The table lists surface energy, work function and density of states near the Fermi level for 10 films with (11-20) faces. I calculated every value with PBEsol, running Quantum ESPRESSO 7.5.

| crystal | crystal structure | film | surface energy (J/m²) | work function (eV) | DOS within 0.2 eV of the Fermi level (states/eV per atom) |
|---|---|---|---|---|---|
| Hf2CN(11-20) | R-3m | 9.7 Å | 3.6 | 3.4 | 0.377 |
| TiNb3CN3(11-20) | R3m | 4.6 Å | 2.9 | 3.9 | 0.599 |
| AuPd(11-20) | R-3m | 7.1 Å | 1.6 | 5.0 | 0.772 |
| Bi(11-20) | R-3m | 4.5 Å | 0.3 | 4.0 | 0.355 |
| ZrTi2CN2(11-20) | P3m1 | 9.3 Å | 3.1 | 3.2 | 0.449 |
| NbP(11-20) | WC type | 11.5 Å | 2.6 | 4.1 | 0.505 |
| Ti2N(11-20) | R-3m | 4.5 Å | 2.9 | 3.3 | 1.069 |
| VMoN2(11-20) | P-6m2 | 7.1 Å | 2.4 | 4.3 | 0.608 |
| Nb2AlC(11-20) | P6_3/mmc | 7.7 Å | 2.9 | 3.6 | 0.634 |
| Ti(11-20) | P6/mmm | 11.3 Å | 2.3 | 4.5 | 1.415 |

Crystals with a larger work function mostly have a lower surface energy, though not in every case. VMoN2(11-20) doesn't follow this. Its work function is larger than that of Bi(11-20) (4.3 eV against 4.0 eV), yet its surface energy, 2.4 J/m², is higher than the 0.3 J/m² of Bi(11-20). Taking the 4 crystals that contain carbon, the mean work function is 3.5 eV, against 4.2 eV for the rest.